Table of antimony-doped crystals with maximum gap near the Fermi level and maximum atomic spin moment

I computed maximum gap near the Fermi level and maximum atomic spin moment for 10 antimony-doped crystals with r2SCAN, using VASP 6.6.1. The results are in the table.

| crystal | crystal structure | defect | max. gap near the Fermi level (eV) | max. spin moment of an atom (μB) |
|---|---|---|---|---|
| MnBi2Se4 | C2/m | Sb-doped, cell of 28 atoms | 0.961 | 4.419 |
| Ga2Ag2Te3S | C2 | Sb-doped, cell of 32 atoms | 0.470 | 0.234 |
| Li2GePbS4 | I-42m | Sb-doped, cell of 32 atoms | 1.423 | 0.130 |
| MgSiO3 | R-3 | Sb-doped, cell of 40 atoms | 3.208 | 0.274 |
| ZnGa2S4 | I-4 | Sb-doped, cell of 35 atoms | 1.213 | 0.262 |
| SiO2 | P6_322 | Sb-doped, cell of 36 atoms | 3.034 | 0.258 |
| SnS2 | I-42d | Sb-doped, cell of 30 atoms | 1.191 | 0.137 |
| Ba2YInTe5 | Cmc2_1 | Sb-doped, cell of 36 atoms | 0.449 | 0.273 |
| MgSe | rock salt | Sb-doped, cell of 54 atoms | 2.362 | 0.244 |
| ZnAlGaO4 | Imma | Sb-doped, cell of 28 atoms | 1.126 | 0.295 |

Sorting by maximum gap near the Fermi level gives no clear order in the maximum atomic spin moment. The maximum gap near the Fermi level ranges from 0.449 eV for Sb-doped Ba2YInTe5 to 3.208 eV for Sb-doped MgSiO3. 3 crystals contain oxygen. Their maximum gap near the Fermi level averages 2.456 eV, against 1.153 eV for the remaining ones.